Fermi velocity and net spin moment per atom for a set of crystals of two elements

This table lists the Fermi velocity and net spin moment per atom of 8 crystals of two elements. All values were calculated with r2SCAN in VASP.

| crystal | mean Fermi velocity (×10⁵ m/s) | net moment per atom (μB) |
|---|---|---|
| VAg3 (Cu3Au type) | 3.9 | 0.94 |
| Ce3Sn (Cu3Au type) | 1.7 | 1.25 |
| MnZn2 (P4/mmm) | 6.7 | 1.14 |
| FeGe (P6_3/mmc) | 3.7 | 1.24 |
| CoCl3 (ReO3 type) | 1.8 | 0.88 |
| GdAg (CsCl type) | 4.3 | 3.79 |
| FeRh (CsCl type) | 3.2 | 2.19 |
| FeSi (zinc blende) | 5.1 | 1.15 |

The highest Fermi velocity here is that of MnZn2, 6.7 ×10⁵ m/s, and the lowest is that of Ce3Sn, 1.7 ×10⁵ m/s. Within this set, there is no clear link between net spin moment per atom and Fermi velocity.